## Calculated maximum shift of a host atom and defect formation energy for point defects in crystals that contain tantalum

This data set contains 11 point defects in crystals that contain tantalum. For each, UPET 0.3.1 with PET-OMat-S provides the calculated maximum shift of a host atom and defect formation energy.

<table>
<tr><th>crystal</th><th>crystal structure</th><th>defect</th><th>max. shift of a host atom (Å)</th><th>defect formation energy (eV)</th></tr>
<tr><td>TaNbO5</td><td>C2/m</td><td>Ta vacancy, cell of 27 atoms</td><td>0.7</td><td>16.78</td></tr>
<tr><td>TaBe12</td><td>I4/mmm</td><td>Ta-on-Be antisite (14-fold site), cell of 26 atoms</td><td>0.7</td><td>3.82</td></tr>
<tr><td>Ta4Co2N</td><td>Fd-3m</td><td>Ta-on-Co antisite, cell of 28 atoms</td><td>0.3</td><td>1.10</td></tr>
<tr><td>Ta2SiGe</td><td>Pmm2</td><td>Ta vacancy (next to 4 Ge, 2 Si and 6 Ta), cell of 31 atoms</td><td>0.2</td><td>1.64</td></tr>
<tr><td>TaNbCN</td><td>R3m</td><td>Nb vacancy, cell of 27 atoms</td><td>0.1</td><td>2.04</td></tr>
<tr><td>ScTaGe2Te2</td><td>P4mm</td><td>Te-on-Ge antisite, cell of 24 atoms</td><td>0.1</td><td>0.70</td></tr>
<tr><td>TiTaSi4</td><td>F222</td><td>Ti vacancy, cell of 35 atoms</td><td>0.1</td><td>3.89</td></tr>
<tr><td>Zr3TaC4</td><td>R-3m</td><td>H interstitial, cell of 33 atoms</td><td>0.1</td><td>0.75</td></tr>
<tr><td>TaNb3</td><td>Fm-3m</td><td>H interstitial, cell of 33 atoms</td><td>0.1</td><td>−0.35</td></tr>
<tr><td>Ta2VOs</td><td>Heusler</td><td>V-on-Ta antisite, cell of 32 atoms</td><td>0.0</td><td>0.27</td></tr>
<tr><td>TaWMo</td><td>I4mm</td><td>Mo-on-Ta antisite, cell of 27 atoms</td><td>0.0</td><td>0.34</td></tr>
</table>

The defect formation energy and the maximum shift of a host atom tend to rise together: a higher defect formation energy usually comes with a larger maximum shift of a host atom. The Ti vacancy in TiTaSi4 and the Ta-on-Co antisite in Ta4Co2N run against this tendency: the Ti vacancy in TiTaSi4 has the higher defect formation energy (3.89 eV against 1.10 eV), yet its maximum shift of a host atom is smaller (0.1 Å against 0.3 Å). The Ta vacancy in TaNbO5 has the highest defect formation energy in the table, at 16.78 eV, and the H interstitial in TaNb3 has the lowest, at −0.35 eV. Each defect energy describes a neutral defect whose atoms come from or go to the pure elements.